# Crystals that contain germanium: computed Young's modulus, elastic constant C11, Poisson's ratio and bulk modulus

This memo covers 14 crystals that contain germanium. For each one the table gives Young's modulus, elastic constant C11, Poisson's ratio and bulk modulus, as calculated with PBE in GPAW.

| crystal | Young's modulus (GPa) | C11 (GPa) | Poisson's ratio | bulk modulus (GPa) |
|---|---|---|---|---|
| CsRbGeF6 (F-43m) | 19.08 | 26 | 0.32 | 18 |
| Ti3AlGe (Pm-3m) | 102.83 | 254 | 0.31 | 91 |
| GeSnS2 (R3m) | 52.89 | 90 | 0.26 | 36 |
| CaMoGeO6 (P312) | 114.79 | 226 | 0.32 | 103 |
| GeSn (P3m1) | 62.87 | 77 | 0.27 | 45 |
| GeC (zinc blende) | 343.99 | 315 | 0.18 | 177 |
| GeC3 (P-4m2) | 515.31 | 552 | 0.16 | 253 |
| Ge2SeS (P4/mmm) | 110.95 | 120 | 0.20 | 61 |
| GeO2 (P4_12_12) | 51.42 | 46 | 0.08 | 21 |
| Si3Ge5 (P-43m) | 127.20 | 124 | 0.20 | 71 |
| GeTe (rock salt) | 97.84 | 150 | 0.17 | 49 |
| TaNbGe2 (P4/mmm) | 152.74 | 225 | 0.33 | 148 |
| SiGeC6 (P-4m2) | 553.37 | 592 | 0.15 | 266 |
| Ge3TeS2 (P-3m1) | 106.60 | 114 | 0.20 | 58 |

Sorting by elastic constant C11 mostly sorts by bulk modulus as well: crystals with a higher elastic constant C11 generally show a higher bulk modulus. Compare Ti3AlGe with TaNbGe2: Ti3AlGe has the higher elastic constant C11, 254 GPa against 225 GPa, and still its bulk modulus is lower, 91 GPa against 148 GPa. The 3 crystals that contain carbon have a mean elastic constant C11 of 486 GPa, against 132 GPa for the rest.